The following values of the maximum atomic spin moment and mean nearest-neighbour distance refer to 9 crystals that contain ruthenium and were obtained from r2SCAN calculations performed with VASP 6.6.1.

```
crystal,structure,max. spin moment of an atom (μB),mean nearest-neighbour distance (Å)
Sc2FeRuO6,C2/m,3.787,1.96
FeRu2Bi,Heusler,3.370,2.74
Sr2LaRuO6,R-3,2.117,2.12
RuPb2BiO6,Fm-3m,2.096,2.18
CoRu7,P-6m2,1.761,2.61
Ca2RuO4,Cmce,1.452,2.07
CaRu2PbO6,I-42m,1.410,2.09
AlCuRu,Imma,0.995,2.48
Ba2NbRuO6,P4/mmm,0.870,2.16
```

Comparing the mean nearest-neighbour distance with the maximum atomic spin moment across the table reveals no evident trend. For RuPb2BiO6 and Ba2NbRuO6 the mean nearest-neighbour distance is nearly identical (2.18 Å and 2.16 Å), while the maximum atomic spin moment differs noticeably (2.096 μB and 0.870 μB).